We calculated the shear modulus, elastic constant C12 and Grüneisen parameter of 12 crystals of space group Fm-3m with PBEsol, using Quantum ESPRESSO, and collect the results in the table below.

| crystal | shear modulus (GPa) | C12 (GPa) | Grüneisen parameter at 300 K |
|---|---|---|---|
| Sr2FeH6 | 35 | 25.28 | 1.3 |
| Na3Sb | 12 | 20.84 | 1.9 |
| Li3Sb | 28 | 26.55 | 1.5 |
| Ba2RuH6 | 21 | 25.87 | 1.4 |
| Mg2RuH6 | 56 | 43.13 | 1.9 |
| Cs2NaScF6 | 21 | 27.20 | 1.6 |
| Sr2VAlO6 | 120 | 122.32 | 1.8 |
| Ba2MgWO6 | 81 | 92.32 | 1.7 |
| Cs2NaYF6 | 19 | 22.63 | 1.7 |
| Sr2RuH6 | 33 | 24.92 | 1.4 |
| AlCu3 | 39 | 154.86 | 2.4 |
| Mg2FeH6 | 64 | 39.02 | 1.6 |

The shear modulus and the elastic constant C12 are positively correlated: where the shear modulus is higher, the elastic constant C12 is usually higher too. Comparing Sr2FeH6 and Cs2NaScF6 shows a deviation from this behaviour, since Sr2FeH6 combines a higher shear modulus (35 GPa against 21 GPa) with an elastic constant C12 that is lower (25.28 GPa against 27.20 GPa). Values of the elastic constant C12 span the interval between 20.84 GPa, found for Na3Sb, and 154.86 GPa, found for AlCu3.